Crystals of space group R-3m and their calculated density and volume per atom

For 11 crystals of space group R-3m, the density and volume per atom given below were calculated at the SevenNet-l3i5 level using SevenNet.

| crystal | density (g/cm³) | volume per atom (Å³) |
|---|---|---|
| NaCrS2 | 3.2 | 18.1 |
| CsTmS2 | 5.3 | 28.7 |
| Zr5Al2C3 | 5.4 | 16.7 |
| EuAgO2 | 6.7 | 18.2 |
| Mg3InAg4 | 6.8 | 19.0 |
| SnPb4Se5 | 7.5 | 29.6 |
| CoNiGe4 | 7.6 | 15.0 |
| YNi3 | 7.6 | 14.4 |
| Ta2Al3Co | 9.4 | 14.7 |
| CuRu3 | 11.0 | 13.8 |
| Fe3Pt | 11.4 | 13.3 |

In general, the volume per atom is smaller where the density is higher, although the trend is not strict. The tendency does not hold for SnPb4Se5 and NaCrS2. Although SnPb4Se5 has a higher density (7.5 g/cm³, against 3.2 g/cm³ for NaCrS2), its volume per atom of 29.6 Å³ is larger than the 18.1 Å³ of NaCrS2.

Density is the mean atomic mass divided by the volume per atom. For SnPb4Se5, the larger volume per atom is outweighed by a heavier mean atomic mass, 134.24 u compared with 34.78 u for NaCrS2, and SnPb4Se5 is therefore the denser crystal. With density values of 7.5 g/cm³ and 7.6 g/cm³, SnPb4Se5 and YNi3 are close in this respect. Their volume per atom, however, is 29.6 Å³ and 14.4 Å³ respectively. In terms of volume per atom, SnPb4Se5 (29.6 Å³) and Fe3Pt (13.3 Å³) mark the two ends of the range.